The band gaps of crystals that contain selenium

Using mBJ in VASP, the band gaps were calculated for 10 crystals that contain selenium, and these values make up the table below. All calculations were done on structures that had previously been relaxed with PBE+D3(BJ). The mean atomic mass in the table is not a result of the calculations, since it follows directly from the chemical formula.

| crystal | structure | band gap (eV) | mean atomic mass (u) |
|---|---|---|---|
| Sb2SeSI2 | Pmn2_1 | 1.9 | 101.4 |
| W2MoSe3S3 | Cm | 1.0 | 88.5 |
| WMoSe2S2 | Cm | 0.9 | 83.6 |
| HfSe2 | CdI2 type | 0.9 | 112.1 |
| MoSe2 | P6_3/mmc | 0.9 | 84.6 |
| WMo3Te2Se6 | Pm | 0.8 | 100.1 |
| ZrHf3Se8 | P2/m | 0.8 | 104.9 |
| P2Se3 | Pnma | 0.7 | 59.8 |
| ZrSe2 | CdI2 type | 0.4 | 83.1 |
| Bi2SbAsTe5Se | Pm | 0.3 | 133.2 |

- Of all the crystals in the table, Sb2SeSI2 has the largest band gap at 1.9 eV, while Bi2SbAsTe5Se has the smallest band gap at 0.3 eV.
- In this table, the mean atomic mass and the band gap do not seem to be related in any clear way.
- Taking only the 3 crystals that contain sulfur, the mean band gap is 1.3 eV, while for the remaining crystals it is 0.7 eV.
- A useful comparison is between Sb2SeSI2 and WMo3Te2Se6: their mean atomic mass is very similar at 101.4 u and 100.1 u, while their band gap is clearly different at 1.9 eV and 0.8 eV.

Whether all of these crystals can be made is not something these calculations can show, and some of them are purely hypothetical.